Calculated birefringence, volume per atom and effective electron mass for crystals of space group R3m

Below, the table shows the birefringence, volume per atom and effective electron mass of 11 crystals of space group R3m, as we calculate them with r2SCAN+D3(BJ)-ATM in the unnamed code.

```json
[
  {"crystal": "Ba3TaNbO8", "birefringence, extraordinary less ordinary index": 0.0308, "volume per atom (Å³)": 17.28, "electron mass (mₑ)": 0.45},
  {"crystal": "KBrO3", "birefringence, extraordinary less ordinary index": -0.1348, "volume per atom (Å³)": 16.53, "electron mass (mₑ)": 0.65},
  {"crystal": "K2BrClO6", "birefringence, extraordinary less ordinary index": -0.1301, "volume per atom (Å³)": 16.23, "electron mass (mₑ)": 0.89},
  {"crystal": "KClO3", "birefringence, extraordinary less ordinary index": -0.1204, "volume per atom (Å³)": 15.76, "electron mass (mₑ)": 1.05},
  {"crystal": "CsKNb2O6", "birefringence, extraordinary less ordinary index": -0.1501, "volume per atom (Å³)": 13.98, "electron mass (mₑ)": 1.37},
  {"crystal": "RbKNb2O6", "birefringence, extraordinary less ordinary index": -0.1107, "volume per atom (Å³)": 13.24, "electron mass (mₑ)": 0.88},
  {"crystal": "KLiNb2O6", "birefringence, extraordinary less ordinary index": -0.1181, "volume per atom (Å³)": 12.66, "electron mass (mₑ)": 0.86},
  {"crystal": "KNaNb2O6", "birefringence, extraordinary less ordinary index": -0.0883, "volume per atom (Å³)": 12.64, "electron mass (mₑ)": 0.74},
  {"crystal": "MgZnO2", "birefringence, extraordinary less ordinary index": -0.0307, "volume per atom (Å³)": 11.72, "electron mass (mₑ)": 0.28},
  {"crystal": "MgZn3SiSnO8", "birefringence, extraordinary less ordinary index": 0.0186, "volume per atom (Å³)": 10.50, "electron mass (mₑ)": 0.29},
  {"crystal": "Mg3ZnSiSnO8", "birefringence, extraordinary less ordinary index": -0.0278, "volume per atom (Å³)": 10.37, "electron mass (mₑ)": 0.33}
]
```

The effective electron mass and the birefringence mostly move in opposite directions: a larger effective electron mass usually comes with a lower birefringence. The trend breaks for Ba3TaNbO8 and MgZnO2. Although the effective electron mass of Ba3TaNbO8 is larger (0.45 mₑ, compared with 0.28 mₑ for MgZnO2), the birefringence of Ba3TaNbO8 is higher (0.0308, compared with -0.0307). The birefringence ranges from -0.1501 for CsKNb2O6 up to 0.0308 for Ba3TaNbO8. Taking the 7 crystals that contain potassium as one group, we obtain a mean birefringence of -0.1218. The other crystals give -0.0023.

The calculations leave open whether each crystal can be made. Some of them are known only on paper.